Below are the mean nearest-neighbour distance and density of states near the Fermi level of 10 films with (001) faces that contain indium. The values are results of PBEsol calculations carried out with VASP 6.6.1.

```
crystal           crystal structure                     film  mean nearest-neighbour distance (Å)  DOS within 0.2 eV of the Fermi level (states/eV per atom)
Li2TiInO4(001)                    –   8 Å, In at the surface                               1.9782                                                        0.2
InN(001)                  rock salt                    9.3 Å                               2.3049                                                        0.2
In2Ni3Sb2(001)                 C2/m                   14.9 Å                               2.5201                                                        0.4
Ta4InTe4Se4(001)              F-43m                   11.0 Å                               2.6038                                                        0.4
InAs(001)                 rock salt                    8.5 Å                               2.7914                                                        0.6
Ta3In(001)                        –  13 Å, In at the surface                               2.8295                                                        0.7
In2Cd(001)                     C2/m                   22.8 Å                               3.1498                                                        0.4
In2Sn(001)                        –   7 Å, In at the surface                               3.2431                                                        0.5
In3Sn2(001)                       –  11 Å, Sn at the surface                               3.2622                                                        0.5
In(001)                           –   9 Å, In at the surface                               3.2662                                                        0.6
```

The mean nearest-neighbour distance is largest for In(001) (3.2662 Å) and smallest for Li2TiInO4(001) (1.9782 Å). A larger mean nearest-neighbour distance usually goes together with a higher density of states near the Fermi level in this table. This does not hold for In3Sn2(001) and Ta3In(001): In3Sn2(001) has the larger mean nearest-neighbour distance of the two, 3.2622 Å compared with 2.8295 Å, while its density of states near the Fermi level of 0.5 states/eV per atom is lower than the 0.7 states/eV per atom of Ta3In(001).